## Films that contain chlorine: ionisation energy, electron affinity and minimum direct gap

We calculated the ionisation energy, electron affinity and minimum direct gap of 6 films that contain chlorine with HSEsol, using VASP, and collected the results in the table below. Relaxation of the structures was done separately, with PBE.

| crystal | crystal structure | film | ionisation energy (eV) | electron affinity (eV) | minimum direct gap (eV) |
|---|---|---|---|---|---|
| Rb2TiCl6(111) | Fm-3m | 17.7 Å | 7.7 | 4.19 | 3.5 |
| BaCl2(110) | fluorite | 15.5 Å | 7.2 | 1.20 | 6.0 |
| CuCl(10-10) | wurtzite | 13.2 Å | 6.7 | 4.05 | 2.6 |
| CuAgCl2(11-20) | P3m1 | 7.9 Å | 6.7 | 3.82 | 2.9 |
| CuBiSCl2(100) | Cmcm | 8.0 Å | 6.4 | 4.39 | 2.0 |
| Na4MgTe2Cl2(100) | I4/mmm | 11.8 Å | 4.8 | 2.71 | 2.6 |

Ordering the crystals by rising minimum direct gap puts them roughly in order of rising ionisation energy too. The tendency does not hold for BaCl2(110) and Rb2TiCl6(111). With 6.0 eV, BaCl2(110) has a larger minimum direct gap than Rb2TiCl6(111) (3.5 eV), while its ionisation energy, 7.2 eV, is lower than that of Rb2TiCl6(111) (7.7 eV).